**Band gaps of crystals that contain silver**

The table lists band gaps for 10 crystals that contain silver, calculated at the HSE06@PBE level with GPAW. Structures were relaxed beforehand with r2SCAN. The column of mean atomic mass follows directly from each formula.

```
crystal               band gap (eV)  mean atomic mass (u)
KAgCl2 (P-3m1)                4.147                    54
K2AgI3 (P-3m1)                3.591                    94
Na2AgI3 (P-3m1)               3.541                    89
Rb2AgI3 (P-3m1)               3.463                   110
La3AgSnS7 (P6_3)              3.269                    72
NaAgO (I4/mmm)                2.376                    49
BaLaAgTeO6 (F-43m)            2.284                    61
Cs2AgSbCl6 (Fm-3m)            2.277                    71
Ag2PbO2 (I4_1/amd)            1.889                    91
Cs2AgAuBr3Cl3 (Fmm2)          1.331                    92
```

The band gap is largest for KAgCl2, at 4.147 eV, and smallest for Cs2AgAuBr3Cl3, at 1.331 eV. Mean atomic mass and band gap show no clear relation in this table. The 3 crystals that contain iodine have a mean band gap of 3.532 eV, against 2.510 eV for the rest.

Some of these crystals exist only on paper, and calculations of this kind do not show whether all can be made.